# Table: density of states near the Fermi level, mean nearest-neighbour distance and surface energy for films with (11-20) faces that contain tin

This page gives calculated density of states near the Fermi level, mean nearest-neighbour distance and surface energy for 7 films with (11-20) faces that contain tin. The calculations were done in GPAW at the PBEsol level.

```
crystal	crystal structure	film	DOS within 0.2 eV of the Fermi level (states/eV per atom)	mean nearest-neighbour distance (Å)	surface energy (J/m²)
Si3GeSnC3(11-20)	P3m1	5.0 Å	0.31	1.909	1.22
SnGeSiC(11-20)	R3m	9.3 Å	0.27	2.059	1.19
ZnSnTeC(11-20)	R3m	5.6 Å	0.24	2.116	-0.32
CdSn2As2(11-20)	R-3m	8.1 Å	0.32	2.691	0.59
AuSn(11-20)	NiAs type	8.7 Å	0.43	2.801	0.78
GeSnSb2(11-20)	R3m	4.8 Å	0.36	2.807	0.32
LiCdSn(11-20)	P6_3/mmc	4.8 Å	0.48	2.916	0.56
```

In terms of mean nearest-neighbour distance, Si3GeSnC3(11-20) sits at the low end with 1.909 Å and LiCdSn(11-20) at the high end with 2.916 Å. On the whole, the mean nearest-neighbour distance and the density of states near the Fermi level go up together: a larger mean nearest-neighbour distance tends to come with a higher density of states near the Fermi level. ZnSnTeC(11-20) and Si3GeSnC3(11-20) go the other way. Although the mean nearest-neighbour distance of ZnSnTeC(11-20) (2.116 Å) is larger than that of Si3GeSnC3(11-20) (1.909 Å), the density of states near the Fermi level of ZnSnTeC(11-20) (0.24 states/eV per atom) is lower than that of Si3GeSnC3(11-20) (0.31 states/eV per atom).